Overview of band gaps in crystals of space group Pna2_1

This page collects the band gaps of 8 crystals of space group Pna2_1, as calculated with r2SCAN in VASP 6.6.1. The crystal structures were relaxed beforehand with PBEsol. The mean atomic mass depends only on the formula, so it is not an outcome of the calculations.

| crystal | mean atomic mass (u) | band gap (eV) |
|---|---|---|
| MgSiSb2 | 73.98 | 1.005 |
| MgSiAs2 | 50.56 | 1.762 |
| InAlN2 | 42.45 | 2.083 |
| MgGeN2 | 31.24 | 3.356 |
| AlCuO2 | 30.63 | 0.877 |
| LiNbO3 | 29.57 | 3.504 |
| MgSiP2 | 28.58 | 2.130 |
| MgSiN2 | 20.10 | 4.745 |

- A higher mean atomic mass tends to go with a smaller band gap, although not in every case.
- Comparing MgSiAs2 and AlCuO2 shows an exception. The mean atomic mass is higher for MgSiAs2 (50.56 u) than for AlCuO2 (30.63 u). The band gap, however, is larger for MgSiAs2 (1.762 eV) than for AlCuO2 (0.877 eV).
- The 3 crystals that contain nitrogen have a mean band gap of 3.395 eV, compared with 1.856 eV for the rest.